## Crystals that contain boron and their Fermi velocities

The table below lists the Fermi velocities of 10 crystals that contain boron, calculated with LDA in FLEUR MaX-R8.1. All calculations use structures relaxed beforehand with PBEsol. The column of mean atomic mass derives from the chemical formula rather than from the calculations.

| crystal | structure | mean atomic mass (u) | mean Fermi velocity (×10⁵ m/s) |
|---|---|---|---|
| InBSb2 | P3m1 | 92.29 | 4.8 |
| TaB2 | P6/mmm | 67.52 | 9.0 |
| NbB | Cmcm | 51.86 | 5.9 |
| NbB2 | P6/mmm | 38.18 | 8.2 |
| FeB2 | P6/mmm | 25.82 | 3.2 |
| MnB2 | P6/mmm | 25.52 | 4.7 |
| VB2 | P6/mmm | 24.19 | 5.0 |
| ScB2 | P6/mmm | 22.19 | 6.0 |
| BSi2N | Pmm2 | 20.25 | 8.1 |
| MgB2 | P6/mmm | 15.31 | 8.4 |

Among these crystals, the highest Fermi velocity belongs to TaB2, at 9.0 ×10⁵ m/s, and the lowest to FeB2, at 3.2 ×10⁵ m/s. The Fermi velocity and the mean atomic mass show no clear relation in this table. For VB2 5.0 ×10⁵ m/s, NbB2 8.2 ×10⁵ m/s, TaB2 9.0 ×10⁵ m/s, which differ only in one element taken down a group, the Fermi velocity grows at each step.